# Crystals that contain oxygen compared by mean nearest-neighbour distance, density and band gap

The table below lists the calculated mean nearest-neighbour distance, density and band gap of 6 crystals that contain oxygen. All values were obtained with revPBE+D3 in GPAW.

\begin{tabular}{lrrrr}
\hline
crystal & structure & mean nearest-neighbour distance (Å) & density (g/cm³) & band gap (eV) \\
\hline
Lu2O3 & P-3m1 & 2.23 & 10.18 & 3.80 \\
ZnSnO2 & P4mm & 2.09 & 5.43 & 1.32 \\
MgZnCdO3 & P3m1 & 2.02 & 5.04 & 0.62 \\
MgGeO3 & R-3 & 1.92 & 4.82 & 3.80 \\
MgSnO2 & P4mm & 2.07 & 4.30 & 1.42 \\
Mg2SiGeO6 & R3 & 1.87 & 4.28 & 4.54 \\
\hline
\end{tabular}

The mean nearest-neighbour distance and the density tend to rise together: a larger mean nearest-neighbour distance usually comes with a higher density. Against this trend, MgSnO2 has a larger mean nearest-neighbour distance than MgZnCdO3 (2.07 Å versus 2.02 Å), and still the density of MgSnO2 is lower: 4.30 g/cm³ against 5.04 g/cm³. Among these crystals, Lu2O3 has the largest mean nearest-neighbour distance (2.23 Å), while Mg2SiGeO6 has the smallest (1.87 Å).

Band gaps calculated with revPBE+D3 are usually smaller than measured ones.